# Calculated maximum gap near the Fermi level and substitution energy for point defects in crystals that contain silicon

The maximum gap near the Fermi level and substitution energy of 13 point defects in crystals that contain silicon are given in the table. All of them were obtained from calculations with PBEsol in GPAW 26.7.0.

```
crystal	crystal structure	defect	max. gap near the Fermi level (eV)	substitution energy (eV)
SiGe	Cm	Al-doped, cell of 32 atoms	0.39	0.6
Si	diamond	P-doped, cell of 54 atoms	0.41	0.1
ZrSiC2	P6_3mc	Nb-doped, +1% biaxial strain in the (0001) plane, cell of 32 atoms	0.81	0.5
SiGeS4	I-4	Cl-doped, cell of 30 atoms	1.00	0.4
ZnSiAs2	I-42d	Ga-doped, cell of 32 atoms	1.06	0.2
Ti2Si3C5	Cm	N-doped, cell of 30 atoms	1.11	-2.0
TiSi4C5	Cm	Al-doped, cell of 30 atoms	1.21	1.7
SnSiO4	Cmmm	B-doped, cell of 24 atoms	1.73	4.3
SiS2	I-42d	Ni-doped, cell of 24 atoms	1.77	3.0
SiC	wurtzite	B-doped, −0.75% biaxial strain in the (0001) plane, cell of 36 atoms	1.98	2.2
Si2SnO6	C2	In-doped, cell of 36 atoms	3.22	2.5
MgZnSi2O6	R3	In-doped, cell of 40 atoms	3.53	5.6
Si3N4	I-43d	O-doped, cell of 28 atoms	3.64	0.8
```

The substitution energy ranges from -2.0 eV for N-doped Ti2Si3C5 up to 5.6 eV for In-doped MgZnSi2O6. As a rough guide, the crystals whose substitution energy is higher are mostly also the ones whose maximum gap near the Fermi level is larger. Compare Al-doped SiGe with N-doped Ti2Si3C5: the substitution energy is 0.6 eV for Al-doped SiGe and -2.0 eV for N-doped Ti2Si3C5, so Al-doped SiGe has the higher substitution energy. Even so, its maximum gap near the Fermi level of 0.39 eV is smaller than the 1.11 eV of N-doped Ti2Si3C5. Another pair that does not fit is B-doped SnSiO4 and O-doped Si3N4. Although B-doped SnSiO4 has the higher substitution energy, at 4.3 eV versus 0.8 eV, its maximum gap near the Fermi level is smaller: 1.73 eV against 3.64 eV for O-doped Si3N4. If you separate out the 3 crystals that contain oxygen, their mean substitution energy is 4.1 eV, compared with 0.8 eV for the rest. The defects are neutral, and their energies refer to atoms exchanged with the pure elements.